Comparing density and mean nearest-neighbour distance among crystals of space group Cm that contain phosphorus

The table summarizes optB88-vdW results from CP2K for the density and mean nearest-neighbour distance of 17 crystals of space group Cm that contain phosphorus. The mean atomic mass is not a calculated result but follows directly from the chemical formula.

```
crystal	mean atomic mass (u)	density (g/cm³)	mean nearest-neighbour distance (Å)
Al3Ga3As4P2	54.3	4.0	2.4299
In8SbAs6P	95.1	5.2	2.6726
Al5Ga2As6P	53.9	3.9	2.4547
Al4SbAs2P	51.3	3.5	2.4585
AlIn2Sb2P	88.5	4.8	2.6517
Ga3In3As4P2	76.3	4.9	2.5047
Ga5Sb2PN2	65.1	5.4	2.2006
Al3B5P4N4	19.7	2.7	1.7227
Ca2AsP5	38.7	3.1	2.4244
In3SbAsP	95.4	5.1	2.6621
AlIn2AsP2	65.6	4.3	2.4704
Al5In2As6P	60.4	4.1	2.4822
Ca2As5P	60.7	4.3	2.5671
AlBPN	20.7	2.6	1.7350
Ta2Nb2AsP3	89.4	8.9	2.5576
GaIn2AsP2	72.7	4.7	2.4859
Ga5As2PN2	55.7	5.2	2.1480
```

The highest density in the table belongs to Ta2Nb2AsP3 (8.9 g/cm³), and the lowest to AlBPN (2.6 g/cm³). Broadly, crystals with a higher density also tend to have a higher mean atomic mass.

Not every crystal follows this pattern. Compare Ga5As2PN2 and GaIn2AsP2, whose density values are 5.2 g/cm³ and 4.7 g/cm³, respectively. Although the density of Ga5As2PN2 is higher, its mean atomic mass (55.7 u) is lower than that of GaIn2AsP2 (72.7 u). Comparing GaIn2AsP2 with Ga5As2PN2, the first has the heavier atoms and yet the lower density. This is entirely down to the larger volume per atom, 25.738 Å³ against 17.921 Å³, since density is mean atomic mass over volume per atom. The tendency fails for Ga5Sb2PN2 and AlIn2Sb2P too. Here Ga5Sb2PN2 is the one with the higher density, 5.4 g/cm³ as opposed to 4.8 g/cm³, while its mean atomic mass is lower than that of AlIn2Sb2P (65.1 u and 88.5 u). The heavier atoms of AlIn2Sb2P would on their own make it denser than Ga5Sb2PN2. What tips the balance is the space they occupy: 30.698 Å³ per atom for AlIn2Sb2P, against 19.953 Å³ for Ga5Sb2PN2. With density given by mean atomic mass over volume per atom, that difference accounts for the result. On average, the density comes to 3.7 g/cm³ for the 8 crystals that contain aluminium and to 5.2 g/cm³ for the others. Compare In3SbAsP (density 5.1 g/cm³, mean atomic mass 95.4 u) with Ga5As2PN2 (density 5.2 g/cm³, mean atomic mass 55.7 u): nearly equal in density, yet clearly apart in mean atomic mass.